A table of elastic constant C44 and shear modulus for crystals that contain antimony

The table below lists the elastic constant C44 and shear modulus of 7 crystals that contain antimony, calculated with r2SCAN+rVV10 in the unnamed code. Not all of these crystals may be possible to make, and calculations of this kind cannot decide that. Some exist only on paper.

| crystal | C44 (GPa) | shear modulus (GPa) |
|---|---|---|
| ScPb2SbO6 (P4/mmm) | 87.05 | 91.6 |
| YPtSb (half-Heusler) | 54.71 | 54.4 |
| GaAlSb2 (P-4m2) | 42.23 | 33.4 |
| Bi5SbTe3Se3 (P3m1) | 23.68 | 20.6 |
| Sb2Te2S (R3m) | 22.92 | 12.8 |
| Bi5Sb3 (R3m) | 20.37 | 20.2 |
| InGe2SbS5 (P3m1) | 18.82 | 18.8 |

Where the elastic constant C44 is higher, the shear modulus is usually higher too. An exception is Sb2Te2S: its elastic constant C44 is higher than that of Bi5Sb3 (22.92 GPa against 20.37 GPa), yet its shear modulus is lower (12.8 GPa against 20.2 GPa). The elastic constant C44 ranges from 18.82 GPa for InGe2SbS5 up to 87.05 GPa for ScPb2SbO6.